What follows is a table of Young's modulus, transverse speed of sound and longitudinal speed of sound for 10 crystals that contain hafnium, computed with MACE at the MACE-MPA-0 level.

```
crystal,structure,Young's modulus (GPa),transverse speed of sound (km/s),longitudinal speed of sound (km/s)
ThHf3Pd12,P-3m1,192.0,2.4,4.7
Hf2TiSi3O12,P2,63.1,2.5,4.9
HfVSiC,R3m,153.5,2.7,5.1
HfNbNi6,P-6m2,231.0,2.9,5.6
Hf3Cr2N5,R-3m,266.3,3.0,5.7
Hf5Ti3N8,C2/m,345.4,3.5,6.4
Zr2Hf3TiN6,Cm,343.8,3.6,6.6
ZrHfTi2Si4,Pm,237.3,3.9,6.8
HfTa4C5,Immm,558.8,4.0,6.9
Hf2Nb3C5,R-3m,466.3,4.4,7.5
```

Among the crystals listed, the highest Young's modulus belongs to HfTa4C5 (558.8 GPa) and the lowest Young's modulus to Hf2TiSi3O12 (63.1 GPa). A higher Young's modulus mostly goes together with a higher longitudinal speed of sound in this set, with some exceptions.

Set against ZrHfTi2Si4, Hf5Ti3N8 breaks the pattern: with 345.4 GPa its Young's modulus is higher than the 237.3 GPa of ZrHfTi2Si4, but with 6.4 km/s its longitudinal speed of sound is lower than the 6.8 km/s of ZrHfTi2Si4. Splitting the table into the 3 crystals that contain silicon and all others gives mean Young's moduli of 151.3 GPa and 343.4 GPa, respectively.